This table gives calculated work function and density of states near the Fermi level for 9 films with (110) faces that contain silicon. All values come from PBEsol calculations that we run in CP2K.

```
crystal             crystal structure                     film  work function (eV)  DOS within 0.2 eV of the Fermi level (states/eV per atom)
CoSi2(110)                          –   8 Å, Si at the surface                 5.1                                                      0.663
Co2Ir7Ru5Si14(110)                  –  15 Å, Co at the surface                 5.1                                                      0.499
Pd2Ir7Ru5Si14(110)                  –  15 Å, Pd at the surface                 5.0                                                      0.567
WMoSi2Ge2(110)                   C2/m                    9.0 Å                 5.0                                                      0.480
PtSi(110)                           –   8 Å, Si at the surface                 4.9                                                      0.357
TiCoSi(110)                         –   8 Å, Ti at the surface                 4.5                                                      0.746
AlPt5Si4(110)                       –   8 Å, Al at the surface                 4.5                                                      0.370
WSi2(110)                      I4/mmm                   11.4 Å                 4.4                                                      0.464
TiNbSi4(110)                     F222                    6.2 Å                 4.4                                                      0.624
```

For this set of crystals, knowing the density of states near the Fermi level tells us little about the work function. For the density of states near the Fermi level, we find a mean of 0.636 states/eV per atom among the 3 crystals that contain cobalt and a mean of 0.477 states/eV per atom among the others.